### Computed formation energy and mean nearest-neighbour distance of crystals of space group P-43m

I calculated the formation energy and mean nearest-neighbour distance of 7 crystals of space group P-43m with SCAN+rVV10, using VASP, and collected the results in the following table. Unlike the other columns, the mean atomic mass did not come from the calculations, since it follows from the formula alone.

| crystal | formation energy (eV/atom) | mean nearest-neighbour distance (Å) | mean atomic mass (u) |
|---|---|---|---|
| GaIn3As4 | -0.30 | 2.530 | 89.23 |
| Ga3InAs4 | -0.32 | 2.480 | 77.96 |
| In4BiAs3 | -0.20 | 2.677 | 111.63 |
| Li8Al3GaRh4 | -0.56 | 2.535 | 38.61 |
| Cd4TeS3 | -0.67 | 2.586 | 84.18 |
| Cd4Te3S | -0.50 | 2.666 | 108.06 |
| In4Bi3As | -0.09 | 2.759 | 145.14 |

At the top end, the mean nearest-neighbour distance of In4Bi3As was 2.759 Å. At the bottom end was Ga3InAs4, with a mean nearest-neighbour distance of 2.480 Å. Crystals with a higher mean atomic mass tended to have a larger mean nearest-neighbour distance as well. This did not hold for GaIn3As4 and Li8Al3GaRh4. The mean atomic mass of GaIn3As4 was higher, 89.23 u against 38.61 u, yet its mean nearest-neighbour distance was smaller, 2.530 Å against 2.535 Å.